### Crystals of space group P-4m2: elastic constant C13, Debye temperature, minimum optical phonon frequency and band gap

The rows hold 13 crystals of space group P-4m2. Their elastic constant C13, Debye temperature, minimum optical phonon frequency and band gap are calculated values, obtained with PBEsol in VASP 6.6.1.

| crystal | C13 (GPa) | elastic Debye temperature (K) | min. optical phonon at Γ (cm⁻¹) | band gap (eV) |
|---|---|---|---|---|
| CdCoO2 | 117 | 231.1 | 90 | 0.000 |
| GeSiC2 | 127 | 881.0 | 282 | 1.378 |
| LiInSe2 | 28 | 197.0 | 59 | 1.180 |
| CsRbMgSe2 | 16 | 162.1 | 46 | 1.294 |
| In4Sb3As | 36 | 202.2 | 36 | 0.000 |
| TlCuTe2 | 39 | 161.8 | 35 | 0.000 |
| ZnCd2HgTe4 | 37 | 165.6 | 22 | 0.294 |
| Al3CuAs2Se2 | 57 | 331.8 | 59 | 0.927 |
| In3AgSb2Te2 | 36 | 175.7 | 29 | 0.000 |
| Al2Ga2Sb3P | 43 | 294.6 | 51 | 0.413 |
| LiIn3As2Se2 | 32 | 215.7 | 43 | 0.300 |
| Sr2CdSe2F2 | 40 | 273.1 | 60 | 1.887 |
| HgCdTe2 | 36 | 144.8 | 26 | 0.000 |

- Crystals with a higher minimum optical phonon frequency tend to have a higher Debye temperature.
- One exception is CdCoO2. Its minimum optical phonon frequency is higher than that of Al3CuAs2Se2, 90 cm⁻¹ against 59 cm⁻¹. Yet its Debye temperature is lower, 231.1 K against 331.8 K.
- The highest minimum optical phonon frequency belongs to GeSiC2 (282 cm⁻¹), and the lowest minimum optical phonon frequency to ZnCd2HgTe4 (22 cm⁻¹).